The table lists the maximum gap near the Fermi level and distance to the site's neighbours of 11 point defects in crystals that contain gallium, calculated with HSE06 in VASP.

| crystal | crystal structure | defect | max. gap near the Fermi level (eV) | mean distance to neighbours (Å) |
|---|---|---|---|---|
| AgGaS2 | I-42d | 25% In | 2.066 | 2.4597 |
| GaInO3 | P6_3/mmc | 25% Al | 3.318 | 1.8902 |
| Sc2GaIn2N5 | R3m | 20% C | 0.349 | 2.3435 |
| GaP | zinc blende | B-doped, cell of 54 atoms | 2.295 | 2.0787 |
| YGaO3 | P6_3cm | Zn-doped, cell of 30 atoms | 3.618 | 2.0332 |
| Ga2In3P5 | I-4m2 | 10% Te | 1.278 | 2.7776 |
| GaCuTe2 | I-42d | Zn-doped, cell of 40 atoms | 1.174 | 2.6663 |
| InGaZnO4 | R3m | Sb-doped, cell of 28 atoms | 1.654 | 2.2742 |
| GaN | rock salt | 6.25% Co | 2.091 | 2.0489 |
| Ga2CuAgTe2Se2 | C2 | I-doped, cell of 40 atoms | 1.019 | 2.8477 |
| Ga2Te5 | I4/m | Pb-doped, cell of 56 atoms | 0.648 | 2.9893 |

With 3.618 eV, Zn-doped YGaO3 shows the largest maximum gap near the Fermi level of the crystals listed, whereas Sc2GaIn2N5 with 20% C shows the smallest maximum gap near the Fermi level, 0.349 eV. For the majority of entries, a larger maximum gap near the Fermi level is accompanied by a smaller distance to the site's neighbours.

Ga2In3P5 with 10% Te and Sc2GaIn2N5 with 20% C run counter to this trend. The maximum gap near the Fermi level is 1.278 eV for Ga2In3P5 with 10% Te and 0.349 eV for Sc2GaIn2N5 with 20% C, whereas the distance to the site's neighbours is 2.7776 Å and 2.3435 Å, so that the distance to the site's neighbours of Ga2In3P5 with 10% Te is larger despite its larger maximum gap near the Fermi level. The mean maximum gap near the Fermi level is 2.863 eV among the 3 crystals that contain oxygen and 1.365 eV among the remainder.